Calculated values of surface energy, electron affinity and band gap are given below for 7 films with (010) faces. All were obtained with r2SCAN using VASP.

| crystal | crystal structure | film | surface energy (J/m²) | electron affinity (eV) | band gap (eV) |
|---|---|---|---|---|---|
| BaCSNCl(010) | P2_1/m | 4.6 Å | 0.232 | 2.03 | 4.668 |
| AlGaO3(010) | Cc | 5.6 Å | 1.218 | 3.63 | 3.721 |
| Al3Ga2P5(010) | Cm | 3.9 Å | 0.786 | 3.67 | 2.473 |
| SrSnS2(010) | P2_1/c | 11.7 Å | 0.294 | 2.05 | 2.006 |
| Ta2O5(010) | Cmmm | 19.5 Å | 0.794 | 4.49 | 1.383 |
| Ga3InAs2P2(010) | Cm | 10.0 Å | 0.745 | 4.12 | 1.202 |
| PbO2(010) | Pbcn | 5.9 Å | 1.038 | 6.94 | 0.739 |

Among the crystals listed, BaCSNCl(010) has the largest band gap, at 4.668 eV, and PbO2(010) the smallest, at 0.739 eV. The electron affinity is mostly smaller where the band gap is larger. An exception is formed by AlGaO3(010) and SrSnS2(010): the band gap of AlGaO3(010) (3.721 eV) is larger than that of SrSnS2(010) (2.006 eV), yet its electron affinity (3.63 eV) is larger than that of SrSnS2(010) (2.05 eV).